**Calculated longitudinal speed of sound, transverse speed of sound and shear modulus of crystals that contain aluminium**

The table lists 10 crystals that contain aluminium with their longitudinal speed of sound, transverse speed of sound and shear modulus. We calculate all values with PBEsol in the unnamed plane-wave code.

| crystal | longitudinal speed of sound (km/s) | transverse speed of sound (km/s) | shear modulus (GPa) |
|---|---|---|---|
| Al3Sb5As4P4 (P1) | 3.0 | 1.8 | 15.20 |
| Al2CuAg (P-6m2) | 5.2 | 2.6 | 42.24 |
| ThAl3 (P6_3/mmc) | 4.9 | 2.7 | 43.95 |
| AlGaSbAs (Pmm2) | 4.7 | 2.7 | 34.40 |
| AlCuRh2 (Pmm2) | 6.0 | 3.1 | 90.46 |
| Al3Co2Ag (P4/mmm) | 6.0 | 3.2 | 67.72 |
| Al2CoNi (P4/mmm) | 6.7 | 3.4 | 71.89 |
| Al3PtRu2 (Cmmm) | 6.2 | 3.5 | 122.14 |
| Ti3Al2RuN2 (P3m1) | 7.5 | 4.3 | 98.17 |
| YAl4N5 (I4/mmm) | 9.7 | 5.9 | 155.62 |

The longitudinal speed of sound ranges from 3.0 km/s for Al3Sb5As4P4 to 9.7 km/s for YAl4N5. As a rule, a higher longitudinal speed of sound comes with a higher transverse speed of sound. The rule is a tendency, not a law. An exception is Al2CuAg against AlGaSbAs: Al2CuAg has the higher longitudinal speed of sound of the two (5.2 km/s against 4.7 km/s), yet its transverse speed of sound of 2.6 km/s is lower than that of AlGaSbAs (2.7 km/s).